Here are 10 crystals of space group I-42d that contain tellurium with their volume per atom and density. The values were calculated with MACE-MPA-0, using MACE. Only the mean atomic mass is not a calculated value here. It is taken from the formula of each crystal.

| crystal | mean atomic mass (u) | volume per atom (Å³) | density (g/cm³) |
|---|---|---|---|
| Lu2SnTe | 149.1 | 40.021 | 6.18 |
| Lu2GeTe | 137.5 | 35.505 | 6.43 |
| AgInTe2 | 119.5 | 35.090 | 5.65 |
| NaGaTe2 | 87.0 | 34.505 | 4.19 |
| InCuTe2 | 108.4 | 31.316 | 5.75 |
| LiAlTe2 | 72.3 | 30.497 | 3.94 |
| Mg2TeSe | 63.8 | 30.348 | 3.49 |
| GaCuTe2 | 97.1 | 28.346 | 5.69 |
| AlCuTe2 | 86.4 | 28.290 | 5.07 |
| B2TeC | 40.3 | 11.888 | 5.63 |

On the whole, the volume per atom goes up with the mean atomic mass: where the mean atomic mass is higher, the volume per atom is mostly larger too. Compare GaCuTe2 with LiAlTe2: the mean atomic mass is 97.1 u for GaCuTe2 and 72.3 u for LiAlTe2, so GaCuTe2 has the higher mean atomic mass. Even so, its volume per atom of 28.346 Å³ is smaller than the 30.497 Å³ of LiAlTe2.

The volume per atom is largest for Lu2SnTe (40.021 Å³) and smallest for B2TeC (11.888 Å³). Take AlCuTe2 28.290 Å³, GaCuTe2 28.346 Å³, InCuTe2 31.316 Å³. Only one element is replaced each time, by the next one down the same group, and the volume per atom goes up at each step.